Worked example: the density, minimum direct gap and lattice parameter a of crystals of space group Pmm2 that contain phosphorus

For 6 crystals of space group Pmm2 that contain phosphorus, the density, minimum direct gap and lattice parameter a were computed with PBE+D3(BJ). The program used was GPAW. The table summarises the results.

| crystal | density (g/cm³) | minimum direct gap (eV) | a (Å) |
|---|---|---|---|
| AlGa3P4 | 3.6 | 1.684 | 3.877 |
| AlInAsP | 4.3 | 0.806 | 4.073 |
| LuGaAsP | 5.6 | 0.743 | 4.074 |
| Al4SbAsP2 | 3.3 | 0.715 | 4.014 |
| AlB3P4 | 2.2 | 0.689 | 3.347 |
| AlIn3As2P2 | 4.8 | 0.582 | 4.148 |

The density ranges from 2.2 g/cm³ for AlB3P4 to 5.6 g/cm³ for LuGaAsP. In most cases, a crystal whose lattice parameter a is larger also has a density that is higher. The trend does not hold for Al4SbAsP2 and AlGa3P4. Although the lattice parameter a of Al4SbAsP2 is larger (4.014 Å compared with 3.877 Å), its density of 3.3 g/cm³ is lower than the 3.6 g/cm³ of AlGa3P4.